# Calculated density and density of states near the Fermi level of crystals that contain arsenic

For each of 12 crystals that contain arsenic, the table gives the density and density of states near the Fermi level, computed with PBEsol using the VASP 6.6.1 code.

```
crystal         structure  density (g/cm³)  DOS within 0.2 eV of the Fermi level (states/eV per atom)
NiReAs       half-Heusler             12.1                                                      1.297
RuAs                 Pnma              9.8                                                      0.647
TaNb4As5             C2/m              8.6                                                      0.585
CaAuAs       half-Heusler              7.6                                                      0.058
Hg2AsI                R3m              7.5                                                      0.092
ZrAs             P6_3/mmc              6.9                                                      0.302
La2AsN             P4/nmm              6.3                                                      0.158
Zn3Ge2As2O2        I4/mmm              6.3                                                      0.074
GaInSbAs             P4mm              6.3                                                      0.367
MnSnAsN              P3m1              6.1                                                      0.451
AsTe          zinc blende              4.8                                                      0.695
Ca4SnAs              I4mm              3.4                                                      0.893
```

For density, NiReAs sits at the upper end of the table with 12.1 g/cm³ and Ca4SnAs at the lower end with 3.4 g/cm³. As far as this table goes, the density of states near the Fermi level and the density seem to be unrelated.